# Calculated degree of spin polarisation near the Fermi level, maximum atomic spin moment and density of states near the Fermi level of crystals of four elements

The table lists degree of spin polarisation near the Fermi level, maximum atomic spin moment and density of states near the Fermi level for 10 crystals of four elements, calculated with LDA in SIESTA 5.4.2. Structure relaxation precedes these calculations and uses rVV10.

| crystal | structure | degree of spin polarisation (%) | max. spin moment of an atom (μB) | DOS within 0.2 eV of the Fermi level (states/eV per atom) |
|---|---|---|---|---|
| TaCrTe2Se2 | P-6m2 | 35 | 2.2 | 0.8 |
| TaMnTe2Se2 | P-6m2 | 13 | 2.9 | 0.7 |
| MnFePBr | Pmm2 | 32 | 2.5 | 0.7 |
| TiCrBr2O2 | Pmm2 | 96 | 3.1 | 0.7 |
| ReSnSe2S2 | Cm | 10 | 0.6 | 0.6 |
| TiCrCl2O2 | Pmm2 | 95 | 3.1 | 0.6 |
| MgTiSnTe4 | R3m | 51 | 0.4 | 0.5 |
| Cd2FeBr5Cl | P3m1 | 100 | 3.5 | 0.5 |
| FeNi2Br5Cl | P3m1 | 100 | 3.5 | 0.5 |
| Mg2FeBr5Cl | P3m1 | 100 | 3.5 | 0.4 |

Across the table, maximum atomic spin moments and degrees of spin polarisation near the Fermi level mostly rise together. Not every pair follows the rule. The maximum atomic spin moment of TaMnTe2Se2 is larger than that of MgTiSnTe4, 2.9 μB against 0.4 μB, yet its degree of spin polarisation near the Fermi level, 13 %, is lower than that of MgTiSnTe4, 51 %.